## Calculated defect formation energy, maximum shift of a host atom and outward shift of the neighbours for point defects in crystals that contain gallium

Calculations with PBE in GPAW give the defect formation energy, maximum shift of a host atom and outward shift of the neighbours of 11 point defects in crystals that contain gallium. The table collects the results.

```
crystal,crystal structure,defect,defect formation energy (eV),max. shift of a host atom (Å),mean outward shift of neighbours (Å)
Sc2GaBi3,P-6m2,"Bi vacancy (6-fold site), cell of 23 atoms",2.44,0.1,0.1
GaAlAs2,R3m,"As-on-Ga antisite, cell of 28 atoms",1.89,0.2,0.1
GaInTeSe,–,"Ga-on-Te antisite, sheet, cell of 36 atoms",2.06,0.1,0.1
MnGa2S4,I-4,"Mn-on-Ga antisite (site 1 of 2), cell of 35 atoms",1.15,0.0,0.0
Ga2InAs3,P3m1,"Ga-on-As antisite (site 3 of 6), cell of 36 atoms",1.95,0.0,0.0
LiGaSe2,R3m,"Ga-on-Li antisite, cell of 28 atoms",1.48,0.2,0.0
Ga3Fe,P4_2/mnm,"Fe vacancy, cell of 31 atoms",1.11,0.1,0.0
Ga2Se2S,P1,"S vacancy (site 2 of 2), cell of 29 atoms",2.58,0.7,-0.1
GaAs,zinc blende,"As vacancy, cell of 53 atoms",2.81,0.5,-0.1
Ga2TeS2,I4_1md,"Ga vacancy, cell of 29 atoms",2.77,1.1,-0.3
Ga4SbAs3,R3m,"As vacancy (site 1 of 3), cell of 31 atoms",2.41,1.3,-0.4
```

An inverse trend is visible. Crystals with a larger maximum shift of a host atom mostly show a smaller outward shift of the neighbours. The As-on-Ga antisite in GaAlAs2 is an exception. Its maximum shift of a host atom is larger than that of the Mn-on-Ga antisite in MnGa2S4 (0.2 Å against 0.0 Å). Yet its outward shift of the neighbours, 0.1 Å, is larger than that of the Mn-on-Ga antisite in MnGa2S4, 0.0 Å. The Bi vacancy in Sc2GaBi3 and the Ga-on-As antisite in Ga2InAs3 also run against the tendency. With 0.1 Å, the maximum shift of a host atom of the Bi vacancy in Sc2GaBi3 is larger than the 0.0 Å of the Ga-on-As antisite in Ga2InAs3. The outward shift of the neighbours of the Bi vacancy in Sc2GaBi3, at 0.1 Å, is larger than that of the Ga-on-As antisite in Ga2InAs3, at 0.0 Å.

We treat neutral defects only. The energies assume that atoms are exchanged with the pure elements.